I ran rev-vdW-DF2 calculations in VASP for 9 crystals that contain platinum and collected their bulk modulus and volume per atom in the table below.

| crystal | bulk modulus (GPa) | volume per atom (Å³) |
|---|---|---|
| Zr2PtS6 (P-31m) | 32.8 | 21.64 |
| ZrPt2S6 (P-31m) | 34.8 | 20.95 |
| ZrPtSe2S2 (Pm) | 37.2 | 21.79 |
| PdPtSe2S2 (P2_1) | 45.8 | 20.98 |
| PtS2 (CdI2 type) | 52.2 | 18.13 |
| HfPtSi (half-Heusler) | 168.1 | 18.67 |
| Au3Pt (Cu3Au type) | 179.3 | 16.95 |
| AlPt (CsCl type) | 191.7 | 14.58 |
| Pd3Pt (Cu3Au type) | 207.2 | 15.00 |

- The bulk modulus ranges from 32.8 GPa for Zr2PtS6 to 207.2 GPa for Pd3Pt.
- As a rule in this table, a larger volume per atom goes together with a lower bulk modulus.
- I note ZrPtSe2S2 against Zr2PtS6 as an exception: the volume per atom is 21.79 Å³ vs. 21.64 Å³, so the volume per atom of ZrPtSe2S2 is larger, while its bulk modulus, 37.2 GPa, is higher than the 32.8 GPa I get for Zr2PtS6.
- I split the table: the 5 crystals that contain sulfur average 40.6 GPa in bulk modulus, the remaining ones 186.6 GPa.